The calculated degree of spin polarisation near the Fermi level, net spin moment per atom and density of states near the Fermi level of a set of crystals that contain cadmium

For each of 11 crystals that contain cadmium, the table gives the degree of spin polarisation near the Fermi level, net spin moment per atom and density of states near the Fermi level, computed with PBE using the VASP code. It is worth remembering that such calculations say nothing about whether every one of these crystals can be synthesised. Some are known only as predictions.

| crystal | structure | degree of spin polarisation (%) | net moment per atom (μB) | DOS within 0.2 eV of the Fermi level (states/eV per atom) |
|---|---|---|---|---|
| CdCuC2O6 | R-3 | 99.9 | 0.100 | 0.495 |
| Zn2CdCuO4 | Pm | 93.7 | 0.126 | 0.292 |
| SrDyCdSbO6 | F-43m | 91.3 | 0.526 | 0.547 |
| Mn2ZnCdO4 | P4/mmm | 78.9 | 1.240 | 0.137 |
| VCdSO2 | P4/mmm | 70.9 | 0.166 | 0.293 |
| VCrCd2Pt2 | R3m | 50.3 | 0.993 | 1.060 |
| Mn2CdSb | P-6m2 | 39.2 | 1.801 | 0.850 |
| SrCrCdBiSe6 | F-43m | 30.2 | 0.260 | 0.954 |
| MnCrCd2Pt2 | R3m | 21.6 | 1.420 | 0.585 |
| ZnCdCu2O4 | Pm | 21.6 | 0.059 | 0.816 |
| CrCd2NiPt2 | R3m | 15.7 | 0.711 | 1.008 |

On the whole, crystals with a higher density of states near the Fermi level have a lower degree of spin polarisation near the Fermi level, though the rule is not strict. One pair that breaks the pattern is VCrCd2Pt2 and MnCrCd2Pt2. Although VCrCd2Pt2 has a higher density of states near the Fermi level (1.060 states/eV per atom, compared with 0.585 states/eV per atom for MnCrCd2Pt2), its degree of spin polarisation near the Fermi level is higher (50.3 %, compared with 21.6 %).

The same thing happens with CdCuC2O6 and Mn2ZnCdO4, whose densities of states near the Fermi level are 0.495 states/eV per atom and 0.137 states/eV per atom respectively. Despite the higher density of states near the Fermi level, CdCuC2O6 ends up with a degree of spin polarisation near the Fermi level of 99.9 %, which is higher than the 78.9 % of Mn2ZnCdO4. Among the 6 crystals that contain oxygen, the mean density of states near the Fermi level comes to 0.430 states/eV per atom, whereas the other crystals average 0.891 states/eV per atom. For density of states near the Fermi level, VCrCd2Pt2 sits at the upper end of the table with 1.060 states/eV per atom and Mn2ZnCdO4 at the lower end with 0.137 states/eV per atom.